Surface energy and density of states near the Fermi level of films that contain molybdenum

For each of 9 films that contain molybdenum the table gives surface energy and density of states near the Fermi level from r2SCAN calculations run in the unnamed code.

```
crystal,crystal structure,film,surface energy (J/m²),DOS within 0.2 eV of the Fermi level (states/eV per atom)
W4Mo(0001),R-3m,13.6 Å,3.822,0.538
TiTa4Mo5(110),P4/mmm,9.0 Å,2.719,0.888
Ru3Mo(0001),P6_3/mmc,6.4 Å,2.678,1.137
Ti2Mo2CN(100),I-4m2,4.2 Å,1.897,0.650
TiMo(010),Cmmm,16.4 Å,2.333,1.080
TiMoC2(11-20),P-6m2,7.1 Å,2.303,0.513
MoC(11-20),WC type,4.4 Å,3.595,0.584
Ta5W4Mo(101),P4/mmm,12.6 Å,3.585,0.687
TaMoCN(11-20),P3m1,4.4 Å,2.920,0.361
```

Here the density of states near the Fermi level gives no clear indication of the surface energy.